Computed maximum atomic spin moment and volume per atom of crystals that contain platinum

For 13 crystals that contain platinum, PBEsol calculations in VASP yield the maximum atomic spin moment and volume per atom shown in the table.

| crystal | structure | max. spin moment of an atom (μB) | volume per atom (Å³) |
|---|---|---|---|
| VNiPt | P4/mmm | 0.377 | 14.536 |
| MnCoPdPt5 | Pmm2 | 3.433 | 14.175 |
| CoPdPtRu | Pmmm | 1.572 | 13.415 |
| Fe2PtIr | P4/mmm | 2.724 | 13.034 |
| Al2Ni2Cu3Pt3 | Pm | 0.363 | 12.976 |
| MnNi3PdPt3 | P4mm | 3.174 | 12.953 |
| FeNiPt | P3m1 | 2.771 | 12.602 |
| Mn3Pt | P-4m2 | 2.593 | 12.597 |
| CoNi2Pt2 | Imm2 | 1.857 | 12.487 |
| MnFeNiPt | Cmmm | 2.857 | 12.323 |
| Co3NiPtRu5 | P4mm | 0.803 | 12.281 |
| Fe3NiCuPt | Pm | 2.606 | 11.923 |
| Co3Ni7PdPt | Pmmm | 1.729 | 11.237 |

The maximum atomic spin moment ranges from 0.363 μB for Al2Ni2Cu3Pt3 up to 3.433 μB for MnCoPdPt5. We see no clear trend linking the maximum atomic spin moment to the volume per atom in these data. The mean maximum atomic spin moment is 3.014 μB over the 4 crystals that contain manganese and 1.645 μB over the others.